## A table of Young's modulus and minimum optical phonon frequency for crystals of space group Imm2

The table below lists the Young's modulus and minimum optical phonon frequency of 10 crystals of space group Imm2, all calculated with PBEsol in VASP.

| crystal | Young's modulus (GPa) | min. optical phonon at Γ (cm⁻¹) |
|---|---|---|
| Si9C | 169.1 | 115.8 |
| CuSi2P3 | 142.8 | 85.5 |
| Ga5SbAs2P2 | 107.0 | 48.2 |
| Cu2SiSeS2 | 92.9 | 66.6 |
| In2BSbAs2 | 90.9 | 50.4 |
| GaIn4P5 | 90.7 | 56.1 |
| In5As4P | 71.1 | 42.4 |
| Zn2CdHg2Te5 | 45.0 | 18.6 |
| Hg3Te2Se | 38.5 | 20.0 |
| Hg3TeSeS | 37.4 | 16.5 |

Of all the crystals in the table, Si9C has the highest minimum optical phonon frequency (115.8 cm⁻¹) and Hg3TeSeS the lowest (16.5 cm⁻¹). In general, the Young's modulus and the minimum optical phonon frequency go up together, although not in every case. Ga5SbAs2P2 and GaIn4P5 depart from this pattern. The Young's modulus is higher for Ga5SbAs2P2 (107.0 GPa) than for GaIn4P5 (90.7 GPa), yet the minimum optical phonon frequency of Ga5SbAs2P2, at 48.2 cm⁻¹, is lower than the 56.1 cm⁻¹ found for GaIn4P5.